**Mean nearest-neighbour distance, density of states near the Fermi level and maximum atomic spin moment of films with (110) faces**

The table contains 20 films with (110) faces together with their mean nearest-neighbour distance, density of states near the Fermi level and maximum atomic spin moment, which were calculated with PBEsol in the unnamed plane-wave code.

```
crystal             crystal structure                     film  mean nearest-neighbour distance (Å)  DOS within 0.2 eV of the Fermi level (states/eV per atom)  max. spin moment of an atom (μB)
VO2(110)                     P4_2/mnm                   12.8 Å                               1.8292                                                      0.371                               1.0
Ti8Cr4C3O3(110)                     –   7 Å, Cr at the surface                               2.0256                                                      0.650                               2.2
Fe5Co4Ni(110)                  P4/mmm                    4.0 Å                               2.3362                                                      0.762                               2.8
MnCo2Si(110)                  Heusler                    7.9 Å                               2.3488                                                      0.697                               3.2
MnGaCo2(110)                  Heusler                    4.0 Å                               2.3757                                                      1.228                               3.0
AlFe2Co(110)                        –   8 Å, Co at the surface                               2.3953                                                      1.189                               2.6
AlCoCu(110)                      I4mm                    6.0 Å                               2.4057                                                      1.038                               0.9
Fe2NiRu(110)                   P4/mmm                    6.3 Å                               2.4301                                                      1.537                               2.6
Fe5Ni4Pt(110)                  P4/mmm                    7.2 Å                               2.4363                                                      1.073                               3.0
Mn2NiPd(110)                   P4/mmm                    4.1 Å                               2.4545                                                      0.615                               3.7
MnCo2Ni2CuPt2(110)                  –   8 Å, Cu at the surface                               2.4604                                                      1.121                               3.1
V3CoRu2(110)                        –  13 Å, Co at the surface                               2.4621                                                      1.437                               1.0
TiAlFe2(110)                        –   8 Å, Ti at the surface                               2.4641                                                      1.044                               1.2
CoNiPd2(110)                     Pmm2                   10.6 Å                               2.4737                                                      1.212                               2.0
MnCrNiPd(110)                       –   8 Å, Cr at the surface                               2.4759                                                      1.234                               3.4
Al5Fe3(110)                    P4/mmm                    4.1 Å                               2.4844                                                      0.689                               2.0
Mn2IrGe(110)                    F-43m                    6.2 Å                               2.4919                                                      1.048                               3.4
Fe4CoPt5(110)                  P4/mmm                    3.8 Å                               2.5306                                                      1.011                               3.1
MnRhSb(110)              half-Heusler                    6.4 Å                               2.5561                                                      0.955                               3.9
NiCuPd2(110)                        –   8 Å, Cu at the surface                               2.5690                                                      1.448                               0.8
```

- The largest maximum atomic spin moment in the table was found for MnRhSb(110), at 3.9 μB, while the smallest maximum atomic spin moment was that of NiCuPd2(110), at 0.8 μB.
- I looked for a link between density of states near the Fermi level and maximum atomic spin moment but found none that was clear in these data.
- Although the density of states near the Fermi level of CoNiPd2(110) (1.212 states/eV per atom) was very close to that of MnCrNiPd(110) (1.234 states/eV per atom), the maximum atomic spin moment was clearly different: 2.0 μB for CoNiPd2(110) and 3.4 μB for MnCrNiPd(110).